What we had here were 7 crystals of four elements, and for each of them we calculated the effective electron mass, formation energy and minimum direct gap with PBE+D4, using CP2K.

\begin{tabular}{lrrrr}
\hline
crystal & structure & electron mass (mₑ) & formation energy (eV/atom) & minimum direct gap (eV) \\
\hline
Cs2Rb2BrCl3 & P4mm & 0.347 & -2.03 & 4.66 \\
LiPH2O2 & C2/m & 1.018 & -1.39 & 5.40 \\
Al4As2PN & I-4 & 0.224 & -0.64 & 1.01 \\
Zn2HgSe2S & I-4m2 & 0.051 & -0.57 & 0.39 \\
Al4SbAs2P & Pmm2 & 0.268 & -0.36 & 0.79 \\
NaCaIn3P4 & P-43m & 0.074 & -0.32 & 0.59 \\
NaSrIn3P4 & P-43m & 0.052 & -0.27 & 0.34 \\
\hline
\end{tabular}

Looking down the formation energy column, NaSrIn3P4 came out on top with -0.27 eV/atom, while Cs2Rb2BrCl3 was at the other end with -2.03 eV/atom. There was a rough trend the other way round: a larger minimum direct gap tended to come with a lower formation energy. An exception we marked was LiPH2O2. Its minimum direct gap of 5.40 eV was larger than the 4.66 eV of Cs2Rb2BrCl3, but its formation energy of -1.39 eV/atom came out higher than the -2.03 eV/atom of Cs2Rb2BrCl3.